For 9 crystals of three elements, the volume per atom, formation energy and density were calculated with PBE in Quantum ESPRESSO. The results are given below. No calculation is needed for the mean atomic mass, which is fixed by the formula.

```
crystal    structure  volume per atom (Å³)  formation energy (eV/atom)  mean atomic mass (u)  density (g/cm³)
Ni9PdPt2      P4/mmm                  12.2                       −0.04                    85           11.668
LiAgO       P6_3/mmc                  11.7                       −0.76                    44            6.190
Nb2AsP            Pc                  16.9                       −0.85                    73            7.176
ZnGeN2          P3m1                  11.9                        0.01                    42            5.769
CdPbCl4       P4/mmm                  26.5                       −1.04                    77            4.810
Cd5Te3Se2        R3m                  33.7                       −0.50                   110            5.432
TiSi5C6         P3m1                  10.9                       −0.21                    22            3.299
GeSnO4            C2                  19.4                       −1.43                    43            3.638
Na4Tl3Ag       P-4m2                  26.4                       −0.10                   102            6.403
```

In general, a higher mean atomic mass goes with a larger volume per atom in this table. Ni9PdPt2 is an exception to this: its mean atomic mass is higher than that of GeSnO4 (85 u against 43 u), yet its volume per atom is smaller (12.2 Å³ against 19.4 Å³). Across the table, Cd5Te3Se2 is at the top end of the volume per atom range with 33.7 Å³, and TiSi5C6 is at the bottom end with 10.9 Å³.